The table lists ionisation energy, surface energy and electron affinity for 12 films with (100) faces, all computed with PBEsol in GPAW 26.7.0.

| crystal | crystal structure | film | ionisation energy (eV) | surface energy (J/m²) | electron affinity (eV) |
|---|---|---|---|---|---|
| InHO2(100) | Pmn2_1 | 8.2 Å | 6.27 | 1.3 | 4.69 |
| MgSiO3(100) | C2/m | 10.3 Å | 6.55 | 1.1 | 3.32 |
| GeO2(100) | rutile | 11.1 Å | 8.34 | 1.1 | 6.29 |
| TiO2(100) | rutile | 11.5 Å | 7.65 | 0.9 | 5.57 |
| Al4GaAs5(100) | Imm2 | 6.0 Å | 5.31 | 0.8 | 5.09 |
| LiBeAs(100) | P4/nmm | 7.5 Å | 4.09 | 0.7 | 2.85 |
| NaMgAs(100) | P4/nmm | 10.9 Å | 4.27 | 0.7 | 3.52 |
| ZnO(100) | P4_2/mnm | 5.5 Å | 5.46 | 0.6 | 4.09 |
| Ga3SbAs2(100) | Imm2 | 8.2 Å | 4.84 | 0.6 | 4.03 |
| Ga2InSbAs2(100) | Imm2 | 6.3 Å | 4.79 | 0.6 | 4.67 |
| Pb4TeSe2S(100) | I4/mmm | 12.3 Å | 4.22 | 0.3 | 3.54 |
| CdPbSe2(100) | Pmn2_1 | 4.0 Å | 5.18 | 0.2 | 4.16 |

At 8.34 eV, the ionisation energy of GeO2(100) is the highest here. The ionisation energy of LiBeAs(100), 4.09 eV, is the lowest. A larger electron affinity usually goes with a higher ionisation energy. Ga2InSbAs2(100) breaks the pattern relative to MgSiO3(100), with a larger electron affinity (4.67 eV vs 3.32 eV) but a lower ionisation energy (4.79 eV vs 6.55 eV). For the 5 entries that contain oxygen, the ionisation energy averages 6.85 eV. The remaining ones average 4.67 eV.